PySCF calculations with PBEsol gave the minimum direct gap, electron affinity and ionisation energy of the 7 films with (11-20) faces in the table. Structures were relaxed beforehand with r2SCAN.

```
crystal            crystal structure   film  minimum direct gap (eV)  electron affinity (eV)  ionisation energy (eV)
KInS2(11-20)                    R-3m  7.9 Å                    2.416                   2.755                     5.1
InAgSe2(11-20)                  R-3m  3.9 Å                    2.398                   3.538                     5.9
ZnPbS2(11-20)                    R3m  5.8 Å                    1.882                   3.664                     5.4
GaHgSbTe(11-20)                  R3m  4.4 Å                    1.575                   3.792                     5.0
SnPb4Se3S2(11-20)               R-3m  8.5 Å                    0.939                   3.531                     4.4
InBSb2(11-20)                   P3m1  4.0 Å                    0.774                   4.189                     4.9
In5Sb3As2(11-20)                 R3m  9.0 Å                    0.737                   3.873                     4.6
```

The largest minimum direct gap belongs to KInS2(11-20), at 2.416 eV, and the smallest minimum direct gap to In5Sb3As2(11-20), at 0.737 eV. Crystals with a larger minimum direct gap tend to have a higher ionisation energy. The tendency fails for KInS2(11-20) compared with InAgSe2(11-20). Its minimum direct gap is larger (2.416 eV against 2.398 eV), but its ionisation energy is lower (5.1 eV against 5.9 eV).